## Calculated product of resistivity and mean free path, Drude plasma energy, mean nearest-neighbour distance and formation energy of crystals that contain niobium

The table gives calculated values for 7 crystals that contain niobium. It shows the product of resistivity and mean free path, Drude plasma energy, mean nearest-neighbour distance and formation energy. We used PBEsol in VASP 6.6.1 for all of them.

```
crystal,structure,resistivity × mean free path (×10⁻¹⁶ Ω m²),Drude plasma energy (eV),mean nearest-neighbour distance (Å),formation energy (eV/atom)
TiNbMo2,P2/m,5.868,6.7,2.70,-0.0798
Nb3Ag,Cmmm,9.460,5.7,2.76,0.0499
Ti2NbC3,P-3m1,11.932,5.0,2.17,-0.8502
TiNbN2,R3m,9.812,4.9,1.98,-1.2430
Nb2AlC,R-3m,12.550,4.5,2.35,-0.4910
TaNb2CN2,C2,11.747,4.2,2.22,-1.0246
NbAlN2,P3m1,16.640,3.2,1.94,-1.0016
```

Nb3Ag has the highest formation energy in the table, at 0.0499 eV/atom. TiNbN2 has the lowest formation energy, at −1.2430 eV/atom. There is a trend in the table. Crystals with a larger mean nearest-neighbour distance tend to have a higher formation energy.

Compare TiNbN2 with NbAlN2. The mean nearest-neighbour distance is larger for TiNbN2 (1.98 Å) than for NbAlN2 (1.94 Å). But the formation energy of TiNbN2 (−1.2430 eV/atom) is lower than that of NbAlN2 (−1.0016 eV/atom). Taking only the 3 crystals that contain nitrogen, the mean formation energy is −1.0897 eV/atom. Taking all the others, it is −0.3428 eV/atom.